## Results for crystals that contain platinum: density, mean nearest-neighbour distance and formation energy

We calculated the density, mean nearest-neighbour distance and formation energy of 10 crystals that contain platinum with r2SCAN. The runs were done in the unnamed plane-wave code. The table below collects the results.

```
crystal               density (g/cm³)  mean nearest-neighbour distance (Å)  formation energy (eV/atom)
Cu2PtW (P4/mmm)                  15.2                                 2.65                        0.33
Li2Cd2Pd7Pt5 (I-42m)             13.5                                 2.72                       -0.30
PtBi2 (Pa-3)                     13.1                                 2.80                       -0.27
Al2AuPt (P2_1/c)                 11.3                                 2.52                       -0.74
Ni3Pt5Si7Ge (Pm)                 10.4                                 2.36                       -0.58
Pt4Si3Ge5 (P-43m)                 9.8                                 2.55                       -0.31
NiPtRu3Si5 (P4mm)                 9.3                                 2.50                       -0.44
Cu2PtO4 (I4_1/a)                  8.5                                 1.88                       -0.55
Ni6Pt2Si7Ge (Pm)                  8.1                                 2.31                       -0.49
Ti2NiPtSi2 (Pmn2_1)               8.1                                 2.43                       -0.97
```

A larger mean nearest-neighbour distance usually goes with a higher formation energy in this set. Compare Al2AuPt with Ni6Pt2Si7Ge. The mean nearest-neighbour distance is larger for Al2AuPt (2.52 Å against 2.31 Å). The formation energy is lower for Al2AuPt (-0.74 eV/atom against -0.49 eV/atom).

The trend likewise fails for Ti2NiPtSi2 and Cu2PtO4. With 2.43 Å against 1.88 Å, Ti2NiPtSi2 has the larger mean nearest-neighbour distance. The formation energy of Ti2NiPtSi2 (-0.97 eV/atom) is still lower than that of Cu2PtO4 (-0.55 eV/atom). Cu2PtW has the highest formation energy in the table, at 0.33 eV/atom. Ti2NiPtSi2 has the lowest, at -0.97 eV/atom.